Listed below are 12 lead vacancies together with their maximum shift of a host atom, outward shift of the neighbours and defect formation energy. These quantities were computed at the PET-OMAD-S level, and UPET was used for all calculations.

| crystal | crystal structure | defect | max. shift of a host atom (Å) | mean outward shift of neighbours (Å) | defect formation energy (eV) |
|---|---|---|---|---|---|
| WMoPb2O8 | I-4 | Pb vacancy (site 2 of 2), cell of 23 atoms | 0.80 | 0.252 | 5.1 |
| SiGe2Pb | Cm | Pb vacancy (site 2 of 2), cell of 31 atoms | 0.80 | -0.580 | 1.4 |
| Ge7Pb | P3m1 | Pb vacancy, cell of 31 atoms | 0.80 | -0.673 | 0.3 |
| PbS2 | I4/mcm | Pb vacancy, cell of 23 atoms | 0.23 | 0.041 | 0.5 |
| Pb3TeSe2 | Immm | Pb vacancy (site 2 of 2), cell of 29 atoms | 0.21 | -0.007 | 1.5 |
| Pb4TeSeS2 | P2/m | Pb vacancy (next to 3 S, 1 Se and 2 Te), cell of 31 atoms | 0.21 | -0.013 | 1.6 |
| Pb2SeS | R-3m | Pb vacancy, cell of 27 atoms | 0.17 | 0.115 | 1.8 |
| Sn2Pb3S5 | C2/m | Pb vacancy (site 2 of 2), cell of 29 atoms | 0.13 | 0.105 | 1.1 |
| SnPb4Te3Se2 | R3m | Pb vacancy (site 2 of 4), cell of 29 atoms | 0.12 | 0.110 | 1.2 |
| Li2InPb | P4/mmm | Pb vacancy, cell of 31 atoms | 0.11 | -0.065 | 0.8 |
| SnPb3Se4 | Pm-3m | Pb vacancy, cell of 31 atoms | 0.09 | -0.004 | 1.5 |
| Y5Pb3 | P6_3/mcm | Pb vacancy, cell of 31 atoms | 0.07 | -0.022 | 2.9 |

The mean maximum shift of a host atom amounts to 0.11 Å for the 3 crystals that contain tin and to 0.38 Å for the others. Within this set, the maximum shift of a host atom and the defect formation energy appear to be unrelated. All defects are neutral, and their energies refer to atoms exchanged with the pure elements.